Maximum shift of a host atom, outward shift of the neighbours and defect formation energy in a set of point defects in crystals that contain aluminium

We used MACE with MACE-MPA-0 to calculate the maximum shift of a host atom, outward shift of the neighbours and defect formation energy of 8 point defects in crystals that contain aluminium. The table shows what came out.

| crystal | crystal structure | defect | max. shift of a host atom (Å) | mean outward shift of neighbours (Å) | defect formation energy (eV) |
|---|---|---|---|---|---|
| ScAlN2 | R-3m | N-on-Al antisite, cell of 28 atoms | 0.228 | 0.15 | 8.39 |
| AlN | wurtzite | Al vacancy, +2.4% biaxial strain in the (0001) plane, cell of 47 atoms | 0.255 | 0.25 | 4.97 |
| AlInAsP | R3m | In-on-P antisite, cell of 28 atoms | 0.276 | 0.21 | 2.40 |
| Al2CuIr | Cmme | Cu-on-Ir antisite, cell of 32 atoms | 0.065 | 0.00 | 2.03 |
| Sc5Al2N7 | C2/m | Al-on-Sc antisite (site 3 of 3), cell of 42 atoms | 0.109 | -0.08 | 1.87 |
| AlCu | P2_1/m | Al-on-Cu antisite (12-fold site), cell of 32 atoms | 0.157 | 0.03 | 0.66 |
| Al7Co | P-6m2 | Co-on-Al antisite (site 4 of 4), cell of 32 atoms | 0.157 | -0.07 | 0.23 |
| LaAl2BiO6 | I-42m | La-on-Bi antisite, cell of 40 atoms | 0.065 | -0.01 | -6.42 |

The highest defect formation energy we found belongs to the N-on-Al antisite in ScAlN2, at 8.39 eV. The lowest belongs to the La-on-Bi antisite in LaAl2BiO6, at -6.42 eV. In general, the outward shift of the neighbours and the defect formation energy go up together, although not in every case. This does not hold for the La-on-Bi antisite in LaAl2BiO6 and the Al-on-Sc antisite in Sc5Al2N7, though: the outward shift of the neighbours of the La-on-Bi antisite in LaAl2BiO6 is larger (-0.01 Å compared with -0.08 Å), yet its defect formation energy is lower than that of the Al-on-Sc antisite in Sc5Al2N7 (-6.42 eV compared with 1.87 eV). We consider neutral defects only, with energies taken relative to the pure elements as the source and sink of atoms.